Calculated elastic constant C12, volume per atom and elastic constant C11 of crystals that contain vanadium

We consider here 11 crystals that contain vanadium, whose elastic constant C12, volume per atom and elastic constant C11 were computed with HSE06 in the unnamed plane-wave code and are listed in the table that follows.

| crystal | structure | C12 (GPa) | volume per atom (Å³) | C11 (GPa) |
|---|---|---|---|---|
| V2Al | I4/mmm | 134 | 13.888 | 286.85 |
| NbVN2 | P3m1 | 200 | 11.557 | 311.35 |
| V2Co | I4/mcm | 232 | 12.169 | 338.07 |
| VMo7 | P4/mmm | 232 | 15.099 | 440.98 |
| V6CoRh | Pm-3 | 134 | 12.630 | 472.17 |
| Ti2VC3 | P-3m1 | 144 | 9.492 | 604.04 |
| Ti3VC4 | I4/mmm | 139 | 9.605 | 605.39 |
| ZrV3C4 | Pm-3m | 141 | 9.767 | 611.78 |
| HfV3C4 | Pm-3m | 138 | 9.670 | 633.27 |
| Ta2VN3 | R32 | 221 | 9.967 | 685.23 |
| VN | WC type | 230 | 8.276 | 716.02 |

Of the crystals in the table, VN has the highest elastic constant C11, at 716.02 GPa, and V2Al the lowest, at 286.85 GPa. Taken as a whole, the table shows the elastic constant C11 decreasing as the volume per atom increases, albeit not in every case. The tendency does not hold for Ta2VN3 and Ti2VC3. Although the volume per atom of Ta2VN3 is larger (9.967 Å³ as against 9.492 Å³), its elastic constant C11 of 685.23 GPa is higher than the 604.04 GPa of Ti2VC3.